The rows hold 8 single layers. Their density of states near the Fermi level and work function are calculated values, obtained with LDA in SIESTA. The structures were relaxed beforehand with PBE+D3(BJ).

| crystal | DOS within 0.2 eV of the Fermi level (states/eV per atom) | work function (eV) |
|---|---|---|
| YScCl2 | 1.07 | 4.8 |
| Mn2FeO6 | 0.68 | 7.5 |
| TaSnSe4 | 0.44 | 5.7 |
| NbW2S6 | 0.39 | 6.0 |
| HfSnSe4 | 0.22 | 6.2 |
| ZrSnSe4 | 0.22 | 6.1 |
| TiSnSe4 | 0.21 | 5.9 |
| Sc2Bi2As3I3 | 0.14 | 5.3 |

Density of states near the Fermi level and work function show no clear relation in this table.